I calculated the mean nearest-neighbour distance, bulk modulus and Debye temperature of 19 crystals that contain palladium with EAM, using LAMMPS, and collect the results in the table below.

```
crystal     structure  mean nearest-neighbour distance (Å)  bulk modulus (GPa)  elastic Debye temperature (K)
Ni12PdPt2        C2/m                                2.493               178.4                          356.5
AgPd3      Cu3Au type                                2.779               171.7                          260.6
CoNiCuPd         Pmm2                                2.542               144.3                          320.7
CoNiPdPt         P2/m                                2.612               209.2                          303.8
Ni2PdPt         I-4m2                                2.614               202.5                          283.2
NiPd3            C2/c                                2.664               183.3                          298.1
CoNiPdPt         P4mm                                2.603               195.6                          302.2
Pd3Pt      Cu3Au type                                2.745               240.1                          279.3
Ni3Pd            Pmmm                                2.509               150.7                          352.3
Co3Ni3Pd4          Cm                                2.538               159.2                          301.8
Ni2PdPt          P2/m                                2.604               197.4                          293.9
FePd5              Cm                                2.682               190.6                          297.1
Co3NiPdPt        Pmm2                                2.534               191.2                          316.9
Fe2PdPt          Pmmm                                2.618               187.2                          298.1
Ag2Pd7          P-31m                                2.746               170.6                          260.7
CoNi2Pd2          R3m                                2.580               157.0                          327.9
CoNi3Pd2         Amm2                                2.528               157.1                          337.9
Ag3Pd           P-6m2                                2.828               112.8                          236.7
Ni2PdPt          R-3m                                2.601               177.8                          291.1
```

The Debye temperature and the mean nearest-neighbour distance broadly run against each other in this table. A higher Debye temperature usually comes with a smaller mean nearest-neighbour distance. The trend breaks down for NiPd3 relative to Ni2PdPt (R-3m). Its Debye temperature is higher, at 298.1 K against 291.1 K, but its mean nearest-neighbour distance is larger, at 2.664 Å against 2.601 Å. I find the largest mean nearest-neighbour distance for Ag3Pd (2.828 Å) and the smallest mean nearest-neighbour distance for Ni12PdPt2 (2.493 Å).